# Calculated volume per atom and density of crystals of two elements

We calculate the volume per atom and density of 9 crystals of two elements with RPBE, using VASP, and collect the results in the table below. The formula alone fixes the mean atomic mass, so this column does not come from the calculations.

```
crystal              mean atomic mass (u)  volume per atom (Å³)  density (g/cm³)
LiSb2 (Fddd)                        83.49                  25.5              5.4
Mg3Sb (Fm-3m)                       48.67                  24.8              3.3
Au2Pb (cubic Laves)                200.38                  23.0             14.5
CaO (rock salt)                     28.04                  14.7              3.2
MnF2 (rutile)                       30.98                  14.3              3.6
CuPd (CsCl type)                    84.98                  14.1             10.0
ZrB2 (P6/mmm)                       37.61                  10.4              6.0
TiH2 (I4/mmm)                       16.63                   7.3              3.8
BN (wurtzite)                       12.41                   6.1              3.4
```

The volume per atom ranges from 6.1 Å³ for BN up to 25.5 Å³ for LiSb2. In general, a larger volume per atom goes with a higher mean atomic mass in this table. The tendency breaks for LiSb2 and Au2Pb. With 25.5 Å³ against 23.0 Å³, the volume per atom of LiSb2 is larger, yet its mean atomic mass (83.49 u) is lower than that of Au2Pb (200.38 u). You find a further exception in Mg3Sb and CuPd. Although Mg3Sb has the larger volume per atom, 24.8 Å³ compared with 14.1 Å³ for CuPd, its mean atomic mass of 48.67 u is lower than the 84.98 u of CuPd.